# Point defects in crystals that contain nickel compared by outward shift of the neighbours, density of states near the Fermi level and maximum shift of a host atom

Using CP2K and LDA, I worked out the outward shift of the neighbours, density of states near the Fermi level and maximum shift of a host atom of 7 point defects in crystals that contain nickel. The results are gathered in the table.

| crystal | crystal structure | defect | mean outward shift of neighbours (Å) | DOS within 0.4 eV of the Fermi level (states/eV per atom) | max. shift of a host atom (Å) |
|---|---|---|---|---|---|
| TiNiSi2 | P4/mmm | Ni vacancy, cell of 31 atoms | -0.007 | 0.5 | 0.310 |
| NiS2 | Pa-3 | Ni-on-S antisite, cell of 24 atoms | 0.046 | 0.7 | 0.180 |
| NiTe2 | CdI2 type | Te vacancy, cell of 26 atoms | 0.176 | 0.6 | 0.177 |
| NiAs | NiAs type | As-on-Ni antisite, cell of 32 atoms | 0.107 | 0.5 | 0.145 |
| NiB | Cmcm | B vacancy, cell of 23 atoms | -0.027 | 0.3 | 0.090 |
| CoNi3Si8 | Pm-3m | Si-on-Ni antisite, cell of 24 atoms | 0.081 | 0.3 | 0.081 |
| CoNiSi4 | R-3m | Co-on-Ni antisite, cell of 24 atoms | -0.026 | 0.2 | 0.028 |

Crystals with a larger maximum shift of a host atom mostly turn out to have a higher density of states near the Fermi level as well. The tendency does not hold for the Ni vacancy in TiNiSi2 compared with the Te vacancy in NiTe2. Although the maximum shift of a host atom of the Ni vacancy in TiNiSi2 is larger (0.310 Å against 0.177 Å), its density of states near the Fermi level, 0.5 states/eV per atom, is lower than the 0.6 states/eV per atom of the Te vacancy in NiTe2.